**Values of density, lattice parameter a and band gap in a set of crystals of space group R32**

The table lists the density, lattice parameter a and band gap of 7 crystals of space group R32, calculated with AM05 in Quantum ESPRESSO. The mean atomic mass is taken from the formulas. It is not an output of the calculations.

| crystal | density (g/cm³) | a (Å) | mean atomic mass (u) | band gap (eV) |
|---|---|---|---|---|
| YScO3 | 4.7 | 5.5571 | 36 | 4.390 |
| YAlO3 | 4.8 | 5.3430 | 33 | 4.173 |
| YInO3 | 6.1 | 5.6118 | 50 | 2.652 |
| YTlO3 | 7.8 | 5.7312 | 68 | 1.116 |
| KLiBi2O6 | 6.8 | 5.7625 | 56 | 0.236 |
| Ta2NbN3 | 12.9 | 5.0672 | 83 | 0.000 |
| LiMgOs2O6 | 8.4 | 5.2108 | 51 | 0.000 |

The band gap is usually smaller where the density is higher. YTlO3 runs against this trend: its density is higher than that of KLiBi2O6 (7.8 g/cm³ against 6.8 g/cm³), yet its band gap is larger (1.116 eV against 0.236 eV). Values of density range from 4.7 g/cm³ for YScO3 to 12.9 g/cm³ for Ta2NbN3.